### Computed values of volume per atom and density for crystals of space group P6/mmm

We start with 13 crystals of space group P6/mmm. Their volume per atom and density were calculated with PBE in VASP, and the table shows the results. The column with the mean atomic mass follows from the formula alone, not from the calculations.

```
crystal  volume per atom (Å³)  mean atomic mass (u)  density (g/cm³)
W3Sn2P                  20.47                136.65            11.09
Ta2Se5                  23.53                108.11             7.63
Ti3W2                   24.10                102.26             7.05
NaTa3O2                 14.85                 99.64            11.14
ZrHfSe4                 20.32                 97.60             7.98
Cd3TeO2                 18.44                 82.80             7.46
LiY2Ge2                 30.25                 66.00             3.62
K2Ge                    33.67                 50.28             2.48
ZnS                     16.73                 48.72             4.84
CaSc2                   29.14                 43.33             2.47
MgGa2S5                 32.30                 40.51             2.08
Na4TiO3                 23.41                 23.48             1.67
B5O                      7.13                 11.67             2.72
```

At one end of the range is NaTa3O2, whose density is highest in the table at 11.14 g/cm³, and at the other end is Na4TiO3, whose density is lowest, at 1.67 g/cm³. Crystals with a higher mean atomic mass tend to have a higher density as well, although the trend is not strict. Look at Ta2Se5 and NaTa3O2 to see that the rule is not strict: Ta2Se5 has a higher mean atomic mass (108.11 u against 99.64 u), but a lower density (7.63 g/cm³ against 11.14 g/cm³). At first sight it may seem odd that Ta2Se5 is less dense than NaTa3O2 even though its atoms are heavier. The explanation is that they take up more room, 23.53 Å³ per atom against 14.85 Å³, and density is the mean atomic mass divided by the volume per atom.